### Calculated values of lattice parameter a and maximum zone-centre phonon frequency without LO shift for crystals of the CsCl type that contain platinum

Calculations with PBE, performed in VASP, yield the lattice parameter a and maximum zone-centre phonon frequency without LO shift of the 6 crystals of the CsCl type that contain platinum listed below.

| crystal | a (Å) | max. phonon at Γ, no LO shift (cm⁻¹) |
|---|---|---|
| AlPt | 3.0894 | 210.2 |
| FePt | 3.0566 | 158.6 |
| ScPt | 3.3061 | 156.9 |
| TiPt | 3.1781 | 137.8 |
| ZrPt | 3.3543 | 116.7 |
| HfPt | 3.3270 | 98.9 |

A higher maximum zone-centre phonon frequency without LO shift goes, as a rule, with a smaller lattice parameter a. Of AlPt and FePt, it is AlPt that has the higher maximum zone-centre phonon frequency without LO shift (210.2 cm⁻¹, against 158.6 cm⁻¹ for FePt). Its lattice parameter a, however, is larger: 3.0894 Å against 3.0566 Å.